Electron affinity, band gap and ionisation energy of films with (100) faces

Listed below are 8 films with (100) faces together with their electron affinity, band gap and ionisation energy, as obtained from calculations with rev-vdW-DF2 in VASP. Structural relaxation had been performed separately, with PBEsol, before the values reported here were computed.

```
crystal       crystal structure    film  electron affinity (eV)  band gap (eV)  ionisation energy (eV)
TiO2(100)                P2_1/c  14.1 Å                     5.6           2.24                     7.8
HfO2(100)              P4_2/nmc   3.6 Å                     2.5           3.82                     6.3
LiSiNO(100)              Pca2_1   7.8 Å                     2.7           3.48                     6.2
LiSbTe2(100)            P-42_1m   7.3 Å                     4.4           0.85                     5.2
HfTiO4(100)                C2/m  10.0 Å                     4.2           2.00                     6.2
TeSe5(100)                   C2  15.8 Å                     5.3           0.36                     5.6
ZrO2(100)                Pca2_1  13.1 Å                     3.9           3.56                     7.5
NaMgAs(100)              P4/nmm  10.9 Å                     3.7           0.72                     4.4
```

As a rule, though not without exceptions, a larger band gap is accompanied by a higher ionisation energy. A counterexample is provided by HfO2(100) and TiO2(100). The former has the larger band gap, 3.82 eV as opposed to 2.24 eV, but the lower ionisation energy, 6.3 eV as opposed to 7.8 eV.

The crystals TiO2(100) and NaMgAs(100) mark the two ends of the range in ionisation energy, with 7.8 eV and 4.4 eV, respectively. For the rest of the table the mean ionisation energy is 5.1 eV, whereas for the 5 crystals that contain oxygen it is 6.8 eV.